## Results for crystals that contain antimony: band gap on the k-point mesh and maximum atomic spin moment

In VASP 6.6.1, we ran r2SCAN calculations on 9 crystals that contain antimony. The table holds the resulting band gap on the k-point mesh and maximum atomic spin moment. For the structure relaxation, PBE+U was used, which is not the method behind the values shown here. Gaps under 0.1 eV are given as zero.

```
crystal      structure  gap on the k-point mesh (eV)  max. spin moment of an atom (μB)
Mn7SbO12            Cm                           0.0                               3.9
FeSb2F12         I-42d                           0.9                               3.7
Cs2Co2Sb2O7       C2/m                           0.5                               2.9
KMn4SbO7        Cmc2_1                           0.4                               4.4
MnCoSbO6        P4_2nm                           0.6                               3.0
FeCo4SbO8         C2/m                           0.3                               4.1
CsV3SbO9        Pmn2_1                           0.3                               1.1
LiMn2SbO6         P4mm                           0.0                               2.8
Ba5Fe2SbO10     I4/mmm                           0.0                               3.8
```

No clear connection between the maximum atomic spin moment and the band gap on the k-point mesh can be seen in this table.